Calculated values of work function, surface energy and mean nearest-neighbour distance for 14 films with (11-20) faces that contain molybdenum follow. Method: PBE. Program: VASP.

```
crystal,crystal structure,film,work function (eV),surface energy (J/m²),mean nearest-neighbour distance (Å)
TiMoCS(11-20),P-6m2,6.4 Å,4.62,1.6,2.1299
MoP(11-20),WC type,9.7 Å,4.57,2.4,2.4263
TaNbMo3(11-20),R3m,4.5 Å,4.42,2.7,2.5752
MoN(11-20),WC type,8.5 Å,4.33,1.8,2.1252
MoC(11-20),WC type,7.3 Å,4.22,3.3,2.1171
RuMo(11-20),R-3m,9.7 Å,4.20,2.5,2.6166
WMoSb2(11-20),P-6m2,5.4 Å,4.18,0.7,2.6091
HfMoCN(11-20),P3m1,7.5 Å,4.02,2.5,2.1099
Mo2N(11-20),R-3m,4.4 Å,3.96,2.6,1.9871
TaMoN2(11-20),P6_3/mmc,5.8 Å,3.88,2.4,2.0662
HfMoN2(11-20),P-6m2,6.0 Å,3.86,1.5,2.0718
TiMoC(11-20),P3m1,6.0 Å,3.52,3.0,2.0498
ZrMoN2(11-20),P-6m2,4.5 Å,3.49,1.5,2.0539
HfMoC(11-20),P3m1,6.3 Å,3.35,2.7,2.0946
```

In most cases, the mean nearest-neighbour distance is larger where the work function is larger. One case against the trend: for Mo2N(11-20) the work function is 3.96 eV and the mean nearest-neighbour distance is 1.9871 Å, for HfMoC(11-20) the work function is 3.35 eV and the mean nearest-neighbour distance is 2.0946 Å. The larger work function here comes with the smaller mean nearest-neighbour distance.

The same holds for TiMoCS(11-20) against RuMo(11-20): work function 4.62 eV against 4.20 eV, hence larger for TiMoCS(11-20), while the mean nearest-neighbour distance of TiMoCS(11-20) (2.1299 Å) is smaller than the 2.6166 Å of RuMo(11-20). Of all entries, RuMo(11-20) shows the largest mean nearest-neighbour distance (2.6166 Å) and Mo2N(11-20) the smallest mean nearest-neighbour distance (1.9871 Å). MoC(11-20) and WMoSb2(11-20) have nearly the same work function (4.22 eV and 4.18 eV) but clearly different mean nearest-neighbour distance (2.1171 Å and 2.6091 Å).